Calculated band gap, density and mean nearest-neighbour distance of crystals of space group P321

Calculations with r2SCAN, carried out in the unnamed plane-wave code, provided the band gap, density and mean nearest-neighbour distance of the 6 crystals of space group P321 given in the table. The mean atomic mass depends only on the chemical formula and is therefore not a result of the calculations.

| crystal | band gap (eV) | density (g/cm³) | mean nearest-neighbour distance (Å) | mean atomic mass (u) |
|---|---|---|---|---|
| Hf3W3C2N4 | 0.00 | 14.564 | 2.209 | 97 |
| ZrTiO2 | 0.00 | 6.096 | 2.100 | 43 |
| Sr3TaIn3Si2O14 | 3.58 | 5.339 | 1.905 | 46 |
| Sr3TaGa3Si2O14 | 4.71 | 5.107 | 1.835 | 41 |
| Al10WMo | 0.00 | 5.030 | 2.734 | 46 |
| Si3GeO8 | 5.50 | 2.453 | 1.618 | 24 |

Averaged over the 3 crystals that contain silicon, the band gap is 4.60 eV. For the other crystals, the average is 0.00 eV. The band gaps and mean nearest-neighbour distances in the table are broadly anticorrelated: crystals with a larger band gap mostly show a smaller mean nearest-neighbour distance.